Below are 9 films with (100) faces that contain germanium. Their density of states near the Fermi level, work function and surface energy were computed at the PBEsol level with VASP.

| crystal | crystal structure | film | DOS within 0.2 eV of the Fermi level (states/eV per atom) | work function (eV) | surface energy (J/m²) |
|---|---|---|---|---|---|
| CoPtSiGe(100) | P2_1 | 4.8 Å | 0.8 | 4.866 | 0.949 |
| Si2GeC(100) | Pmn2_1 | 5.1 Å | 0.4 | 4.869 | 1.411 |
| NiPtGe(100) | Pmmn | 7.0 Å | 0.7 | 4.867 | 1.431 |
| NiPd2IrGe2(100) | P4/nmm | 7.4 Å | 0.5 | 4.803 | 1.588 |
| TiGe2(100) | Fddd | 11.2 Å | 0.6 | 4.095 | 1.771 |
| YCo2Ge2(100) | I4/mmm | 3.9 Å | 1.0 | 4.314 | 1.824 |
| CoPdGe(100) | P4/nmm | 7.1 Å | 1.1 | 4.705 | 1.841 |
| WSiGe(100) | C2/m | 12.0 Å | 0.6 | 4.564 | 2.236 |
| Hf3Ge2(100) | P4/mbm | 7.1 Å | 1.1 | 3.959 | 2.388 |

- Of all the crystals, Si2GeC(100) has the largest work function, with 4.869 eV. At the other end stands Hf3Ge2(100), with 3.959 eV.
- Compare any two crystals in the table. In most cases, the one with the higher surface energy has the smaller work function.
- CoPdGe(100) and TiGe2(100) run against this tendency. Although CoPdGe(100) has the higher surface energy (1.841 J/m², compared with 1.771 J/m² for TiGe2(100)), its work function of 4.705 eV is larger than the 4.095 eV of TiGe2(100).
- We now average the work function over two groups. For the 3 crystals that contain silicon, the mean is 4.766 eV. For all others it is 4.457 eV.